Crystals that contain phosphorus: minimum direct gap and volume per atom

For this exercise, 10 crystals that contain phosphorus were calculated with revPBE in GPAW, and the table gives their minimum direct gap and volume per atom. No calculation is needed for the mean atomic mass, which is determined by the formula alone.

```json
[
  {"crystal": "AlInAsP", "structure": "R3m", "minimum direct gap (eV)": 1.021, "volume per atom (Å³)": 25.360, "mean atomic mass (u)": 61.92},
  {"crystal": "BPO4", "structure": "I-4", "minimum direct gap (eV)": 7.340, "volume per atom (Å³)": 11.346, "mean atomic mass (u)": 17.63},
  {"crystal": "GaAlP2", "structure": "P-4m2", "minimum direct gap (eV)": 1.801, "volume per atom (Å³)": 21.448, "mean atomic mass (u)": 39.66},
  {"crystal": "Li2TaPO6", "structure": "R3", "minimum direct gap (eV)": 3.780, "volume per atom (Å³)": 9.364, "mean atomic mass (u)": 32.18},
  {"crystal": "AlBP2", "structure": "P3m1", "minimum direct gap (eV)": 1.174, "volume per atom (Å³)": 16.416, "mean atomic mass (u)": 24.93},
  {"crystal": "Ga3As2P", "structure": "P6_3mc", "minimum direct gap (eV)": 0.427, "volume per atom (Å³)": 23.497, "mean atomic mass (u)": 65.00},
  {"crystal": "Al3As2P", "structure": "Imm2", "minimum direct gap (eV)": 1.700, "volume per atom (Å³)": 23.009, "mean atomic mass (u)": 43.63},
  {"crystal": "ScAlAsP", "structure": "Pmm2", "minimum direct gap (eV)": 1.402, "volume per atom (Å³)": 25.219, "mean atomic mass (u)": 44.46},
  {"crystal": "GaP", "structure": "zinc blende", "minimum direct gap (eV)": 1.411, "volume per atom (Å³)": 21.682, "mean atomic mass (u)": 50.35},
  {"crystal": "Al4As3P", "structure": "Pmm2", "minimum direct gap (eV)": 1.536, "volume per atom (Å³)": 23.246, "mean atomic mass (u)": 45.46}
]
```

The minimum direct gap ranges from 0.427 eV for Ga3As2P up to 7.340 eV for BPO4. If we order the crystals by minimum direct gap, the volume per atom mostly falls along the list. Not every pair follows this. Although Al3As2P has a larger minimum direct gap than AlBP2 (1.700 eV against 1.174 eV), its volume per atom is larger (23.009 Å³ against 16.416 Å³). Splitting the table helps: the 5 crystals that contain arsenic average 1.217 eV in minimum direct gap, while the others average 3.101 eV.